Here you will find 8 crystals with the rutile structure together with their lattice parameter c and longitudinal speed of sound. Every value comes from a PET-MAD-S 1.6 calculation run in UPET 0.3.1.

<table>
<tr><th>crystal</th><th>c (Å)</th><th>longitudinal speed of sound (km/s)</th></tr>
<tr><td>HfO2</td><td>3.230</td><td>6.3</td></tr>
<tr><td>SnO2</td><td>3.206</td><td>6.9</td></tr>
<tr><td>MgH2</td><td>3.008</td><td>8.2</td></tr>
<tr><td>TiO2</td><td>2.951</td><td>9.4</td></tr>
<tr><td>NbO2</td><td>2.912</td><td>7.0</td></tr>
<tr><td>GeO2</td><td>2.870</td><td>8.3</td></tr>
<tr><td>SiO2</td><td>2.667</td><td>11.7</td></tr>
<tr><td>CuH2</td><td>2.479</td><td>5.2</td></tr>
</table>

At the upper end of the longitudinal speed of sound range is SiO2, with 11.7 km/s. At the lower end is CuH2, with 5.2 km/s. For these crystals, lattice parameter c and longitudinal speed of sound vary largely independently of each other. In the series SiO2 11.7 km/s, GeO2 8.3 km/s, SnO2 6.9 km/s, only one element changes, moving down its group, and the longitudinal speed of sound falls at each step.